Crystals that contain oxygen: calculated exciton binding energy and refractive index at 589 nm with excitons

For 6 crystals that contain oxygen, the exciton binding energy and refractive index at 589 nm with excitons were calculated with G0W0+BSE using VASP 6.6.1, and the results are collected in the table below. All structures were first relaxed with r2SCAN+D3(BJ) and then used unchanged in the calculations. The mean atomic mass in the table is not a calculated result but follows directly from the chemical formula.

```
crystal    structure  binding energy of the lowest direct exciton (eV)  refractive index at 589 nm, with excitons  mean atomic mass (u)
SO2             Aea2                                             3.637                                       1.56                    21
TiP2O6F2       P-3m1                                             1.338                                       1.77                    22
BaP2H4O4        Ccce                                             1.329                                       1.72                    24
SeO2            Aea2                                             1.633                                       2.00                    37
AgCNO         P2_1/m                                             0.736                                       2.00                    37
TiSb2O6F2      P-3m1                                             0.593                                       2.18                    39
```

Sorting the table by exciton binding energy shows the mean atomic mass generally decreasing, with some exceptions. For SeO2 and BaP2H4O4 the pattern is reversed: SeO2 has the larger exciton binding energy (1.633 eV vs 1.329 eV) but the higher mean atomic mass (37 u vs 24 u).